Calculated lattice parameter a and Fermi velocity of crystals of the WC type that contain cobalt

The following table holds the lattice parameter a and Fermi velocity of 7 crystals of the WC type that contain cobalt. The values come from calculations in VASP with LDA.

| crystal | a (Å) | mean Fermi velocity (×10⁵ m/s) |
|---|---|---|
| TiCo | 2.7944 | 2.263 |
| CoAg | 2.6413 | 2.586 |
| CoCu | 2.4285 | 2.758 |
| TaCo | 2.7929 | 2.819 |
| MnCo | 2.4142 | 3.317 |
| CoW | 2.6745 | 3.348 |
| CoP | 3.2773 | 3.994 |

No consistent trend connects the lattice parameter a with the Fermi velocity here. CoP shows the largest lattice parameter a in the table, 3.2773 Å. The smallest lattice parameter a, 2.4142 Å, belongs to MnCo.